Calculated values of work function, mean nearest-neighbour distance and density of states near the Fermi level for 6 films with (010) faces that contain silicon are collected in the table. All calculations used r2SCAN and were run in VASP 6.6.1.

| crystal | crystal structure | film | work function (eV) | mean nearest-neighbour distance (Å) | DOS within 0.2 eV of the Fermi level (states/eV per atom) |
|---|---|---|---|---|---|
| ZrTiSi4(010) | P-1 | 5.0 Å | 4.147 | 2.468 | 0.404 |
| TiCoSi4(010) | Amm2 | 3.5 Å | 4.667 | 2.335 | 0.614 |
| CoNiSi2(010) | Pmc2_1 | 5.8 Å | 4.301 | 2.207 | 0.696 |
| Ni2SiGe(010) | Pmc2_1 | 5.6 Å | 4.366 | 2.259 | 0.611 |
| TiSi(010) | Cmmm | 4.1 Å | 3.596 | 2.610 | 0.405 |
| Pd2SiGe(010) | Pmc2_1 | 6.2 Å | 4.272 | 2.433 | 0.432 |

Crystals with a larger work function tend to have a smaller mean nearest-neighbour distance. TiCoSi4(010) is an exception: its work function is larger than that of CoNiSi2(010) (4.667 eV against 4.301 eV), yet its mean nearest-neighbour distance is larger (2.335 Å against 2.207 Å).